All values of mean nearest-neighbour distance and density of states near the Fermi level in this table come from PBEsol calculations performed with VASP on 8 crystals of space group I4/mmm.

| crystal | mean nearest-neighbour distance (Å) | DOS within 0.2 eV of the Fermi level (states/eV per atom) |
|---|---|---|
| Ti3Nb | 2.76 | 1.61 |
| AgPt3 | 2.78 | 1.29 |
| ZrMo2Si2 | 2.50 | 0.90 |
| MnP4 | 2.21 | 0.51 |
| BaPd2P2 | 2.59 | 0.40 |
| Zr3Ti2N5 | 2.17 | 0.39 |
| Hf2TiC2O | 2.17 | 0.32 |
| Tl2BC2 | 1.87 | 0.28 |

Among these crystals, Ti3Nb has the highest density of states near the Fermi level, 1.61 states/eV per atom, and Tl2BC2 the lowest density of states near the Fermi level, 0.28 states/eV per atom. Moving to entries with a larger mean nearest-neighbour distance, one usually finds that the density of states near the Fermi level is higher as well. An exception is AgPt3: its mean nearest-neighbour distance (2.78 Å) is larger than that of Ti3Nb (2.76 Å), yet its density of states near the Fermi level, 1.29 states/eV per atom, is lower than that of Ti3Nb (1.61 states/eV per atom).